Lattice parameter c, density and Poisson's ratio of crystals of space group P2_1/m

The table lists the lattice parameter c, density and Poisson's ratio of 8 crystals of space group P2_1/m. All values were calculated with PBE in VASP 6.6.1.

\begin{tabular}{lrrr}
\hline
crystal & c (Å) & density (g/cm³) & Poisson's ratio \\
\hline
KPH2 & 7.120 & 1.42 & 0.339 \\
Li4H3IO3 & 6.973 & 2.25 & 0.305 \\
LaScO3 & 6.846 & 4.74 & 0.296 \\
BaCNClO & 8.065 & 3.57 & 0.283 \\
Cs2Na2TeS & 10.179 & 3.61 & 0.281 \\
ScGaInN3 & 7.718 & 6.55 & 0.277 \\
BaTeCNCl & 10.254 & 3.81 & 0.273 \\
WMoSi4 & 7.889 & 7.96 & 0.164 \\
\hline
\end{tabular}

The Poisson's ratio ranges from 0.164 for WMoSi4 to 0.339 for KPH2. As a rule, the Poisson's ratio is lower in the crystals whose density is higher. The rule is not strict. The trend has exceptions. One is LaScO3. Its density is 4.74 g/cm³, above the 3.61 g/cm³ of Cs2Na2TeS. But its Poisson's ratio, 0.296, is higher than the 0.281 of Cs2Na2TeS.